### Boron-doped crystals: gap between filled and empty levels and maximum atomic spin moment

The table below lists the calculated gap between filled and empty levels and maximum atomic spin moment of 10 boron-doped crystals. All values were obtained with PBEsol in Quantum ESPRESSO 7.5.

| crystal | crystal structure | defect | gap between filled and empty levels (eV) | max. spin moment of an atom (μB) |
|---|---|---|---|---|
| Si3N4 | I-43d | B-doped, cell of 28 atoms | 0.00 | 0.06 |
| Li2SiO3 | Cmc2_1 | B-doped, cell of 36 atoms | 0.37 | 0.30 |
| MgZnSiO4 | Cm | B-doped, cell of 28 atoms | 0.00 | 0.20 |
| Ti2Si3C5 | Cm | B-doped, cell of 30 atoms | 0.41 | 0.21 |
| CsCSN | Pnma | B-doped, cell of 32 atoms | 0.21 | 0.23 |
| SiO2 | P4_12_12 | B-doped, cell of 24 atoms | 0.14 | 0.16 |
| GeC3O8 | C2 | B-doped, cell of 24 atoms | 0.00 | 0.09 |
| Si2GeN4 | I-42d | B-doped, cell of 28 atoms | 0.00 | 0.08 |
| Ge2SiN4 | I-42d | B-doped, cell of 28 atoms | 0.00 | 0.07 |
| CaSiO3 | P-1 | B-doped, cell of 30 atoms | 0.40 | 0.35 |

A mean gap between filled and empty levels of 0.00 eV is found for the 3 entries that contain germanium, compared with 0.22 eV for the rest. As a rule, though not without exceptions, the gap between filled and empty levels rises with the maximum atomic spin moment. One departure from the rule concerns B-doped Li2SiO3 and B-doped Ti2Si3C5. Although B-doped Li2SiO3 has the larger maximum atomic spin moment (0.30 μB, compared with 0.21 μB), its gap between filled and empty levels of 0.37 eV is smaller than the 0.41 eV of B-doped Ti2Si3C5.